## Worked example: longitudinal speed of sound and elastic constant C44 of crystals of space group R3

The values in the table are not measured but calculated: longitudinal speed of sound and elastic constant C44 for 18 crystals of space group R3, obtained with PET-OMat-S in UPET 0.3.1.

| crystal | longitudinal speed of sound (km/s) | C44 (GPa) |
|---|---|---|
| Cr2W3MoN6 | 7.294 | 272.10 |
| InCo3O6 | 6.950 | 112.98 |
| Co3IrSi3Ge | 5.867 | 84.57 |
| AlFe2SbO6 | 7.094 | 73.06 |
| Co3PtSi4 | 5.997 | 70.82 |
| Ni3SO6 | 7.024 | 66.54 |
| InFe3O6 | 6.863 | 65.19 |
| Co3PtSi3Ge | 5.601 | 65.05 |
| Ti3Si3N8 | 8.710 | 58.91 |
| HfZnFe2O6 | 6.213 | 58.91 |
| LaFe2BiO6 | 5.290 | 58.45 |
| LaAlFe2O6 | 6.708 | 53.22 |
| ScTiBi2O6 | 4.660 | 46.28 |
| InFeBi2O6 | 4.315 | 38.44 |
| LaFe2SbO6 | 5.136 | 37.29 |
| MnZnSn2O6 | 5.611 | 28.03 |
| TiFe2BiO6 | 5.460 | 23.51 |
| Ca2NbAlS6 | 5.163 | 16.08 |

Of the crystals in the table, Cr2W3MoN6 has the highest elastic constant C44, 272.10 GPa, and Ca2NbAlS6 the lowest, 16.08 GPa. Crystals with a higher elastic constant C44 mostly have a higher longitudinal speed of sound as well. Not every pair follows this. Although Co3IrSi3Ge has a higher elastic constant C44 than Ti3Si3N8 (84.57 GPa against 58.91 GPa), its longitudinal speed of sound is lower (5.867 km/s against 8.710 km/s). Another exception is found when we compare Co3PtSi3Ge with LaAlFe2O6. The elastic constant C44 of Co3PtSi3Ge is higher, 65.05 GPa against 53.22 GPa, but its longitudinal speed of sound is lower: 5.601 km/s for Co3PtSi3Ge and 6.708 km/s for LaAlFe2O6. Compare Ti3Si3N8 with LaFe2BiO6. Their elastic constants C44 are almost equal, 58.91 GPa and 58.45 GPa, while their longitudinal speeds of sound differ clearly: 8.710 km/s against 5.290 km/s.